The table holds the formation energy, elastic constant C12, mean nearest-neighbour distance and elastic constant C33 of 13 crystals of two elements. All values are my own calculations with MACE-MPA-0, run in MACE.

| crystal | structure | formation energy (eV/atom) | C12 (GPa) | mean nearest-neighbour distance (Å) | C33 (GPa) |
|---|---|---|---|---|---|
| NbPt2 | I4/mmm | −0.6750 | 268.9 | 2.78 | 464.89 |
| IrO2 | rutile | −0.9358 | 250.5 | 1.98 | 480.07 |
| Pt3Re | I4/mmm | −0.0330 | 238.6 | 2.77 | 471.62 |
| NbMo3 | R-3m | −0.0662 | 211.9 | 2.76 | 376.40 |
| NbCu | NiAs type | 0.6017 | 205.8 | 2.50 | 145.40 |
| NbNi4 | I4/m | −0.2165 | 153.8 | 2.52 | 293.89 |
| SnO2 | P4_2/mnm | −1.8249 | 139.3 | 2.09 | 355.12 |
| TaNb6 | I4/mmm | −0.0005 | 128.1 | 2.87 | 235.91 |
| Ti2Zn | P6_3/mmc | −0.1249 | 83.9 | 2.66 | 194.28 |
| Co7Cu | P4/mmm | 0.0477 | 76.5 | 2.47 | 269.48 |
| Si5Sn | P3m1 | 0.0985 | 50.9 | 2.41 | 148.76 |
| GePb4 | R-3m | 0.2904 | 25.1 | 2.86 | 40.31 |
| Bi5Sb3 | R3m | −0.0059 | 23.2 | 3.03 | 32.46 |

There is a tendency for the elastic constant C33 to be higher in crystals whose elastic constant C12 is higher, but it does not hold for every pair. NbCu does not fit this: its elastic constant C12 is higher than that of Co7Cu (205.8 GPa against 76.5 GPa), yet its elastic constant C33 is lower (145.40 GPa against 269.48 GPa). Mean elastic constant C12: 193.7 GPa over the 5 crystals that contain niobium, 111.0 GPa over the rest. NbPt2 has the highest elastic constant C12 in the table, 268.9 GPa, and Bi5Sb3 the lowest, 23.2 GPa.